Values of maximum gap near the Fermi level and maximum shift of a host atom for point defects in crystals that contain selenium

Values of maximum gap near the Fermi level and maximum shift of a host atom are given for 15 point defects in crystals that contain selenium. They were obtained from r2SCAN+D3(BJ) calculations run in the unnamed code.

| crystal | crystal structure | defect | max. gap near the Fermi level (eV) | max. shift of a host atom (Å) |
|---|---|---|---|---|
| Ag4Bi4Se7S | R3m | Ag interstitial, cell of 33 atoms | 0.42 | 2.23 |
| WMo3Se8 | P-6m2 | Se interstitial, cell of 37 atoms | 0.79 | 1.69 |
| Se | P3_121 | Se interstitial, cell of 28 atoms | 0.96 | 0.98 |
| Zr2TiSe4S2 | P3m1 | F interstitial, cell of 37 atoms | 0.38 | 0.38 |
| TeSe | P2 | Se vacancy (next to 1 Se and 1 Te), cell of 23 atoms | 0.34 | 0.27 |
| Ga8Se5S3 | P3m1 | Cu interstitial, cell of 49 atoms | 1.48 | 0.23 |
| GaIn3Te2Se2 | P3m1 | Ga interstitial, cell of 33 atoms | 0.87 | 0.18 |
| Zn2SeS | P3m1 | Zn interstitial, cell of 37 atoms | 1.21 | 0.14 |
| Ga2TeSe | P6_3mc | Cu interstitial, cell of 73 atoms | 0.86 | 0.13 |
| Mo4Se5S3 | Cm | Se vacancy (site 2 of 5), cell of 23 atoms | 0.33 | 0.09 |
| WMoSe2S2 | P3m1 | Se vacancy (site 2 of 4), cell of 35 atoms | 0.48 | 0.07 |
| W2MoSeS5 | – | S vacancy (site 3 of 5), sheet, cell of 26 atoms | 0.98 | 0.07 |
| GaIn3Se3S | P3m1 | Se-on-S antisite, cell of 32 atoms | 0.92 | 0.04 |
| Hf2SnSe3S3 | P3m1 | Se-on-S antisite (site 1 of 3), cell of 63 atoms | 0.53 | 0.03 |
| ZrSeS | P3m1 | S-on-Se antisite (site 2 of 3), cell of 36 atoms | 0.56 | 0.03 |

The maximum shift of a host atom does not follow the maximum gap near the Fermi level in any consistent way here. No crystal in the table exceeds the Cu interstitial in Ga8Se5S3 in maximum gap near the Fermi level (1.48 eV), and none falls below the Se vacancy in Mo4Se5S3 (0.33 eV).